# Calculated lattice parameter a and density for crystals with the rutile structure

What follows is a table of 16 crystals with the rutile structure with their lattice parameter a and density. None of the values is measured. All were calculated at the PET-OMat-S level using UPET.

\begin{tabular}{lrr}
\hline
crystal & a (Å) & density (g/cm³) \\
\hline
RuO2 & 4.50 & 6.9 \\
PtO2 & 4.59 & 11.1 \\
OsO2 & 4.52 & 11.2 \\
SnS2 & 6.20 & 4.2 \\
MgF2 & 4.69 & 3.0 \\
CdCl2 & 6.34 & 3.8 \\
CaC2 & 4.41 & 2.0 \\
IrO2 & 4.54 & 11.3 \\
MgC2 & 3.95 & 2.1 \\
VF2 & 4.89 & 3.7 \\
Hf2N & 5.35 & 13.2 \\
Mo2N & 5.09 & 9.1 \\
RhO2 & 4.53 & 7.0 \\
Ru2N & 4.92 & 10.2 \\
CaSi2 & 5.61 & 1.7 \\
SnSe2 & 6.57 & 5.3 \\
\hline
\end{tabular}

The lattice parameter a spans from 3.95 Å for MgC2 up to 6.57 Å for SnSe2. If we set the density against the lattice parameter a, no clear pattern emerges for these crystals. Grouping by whether they contain oxygen, we find a mean lattice parameter a of 4.54 Å for the 5 that do and 5.27 Å for those that do not.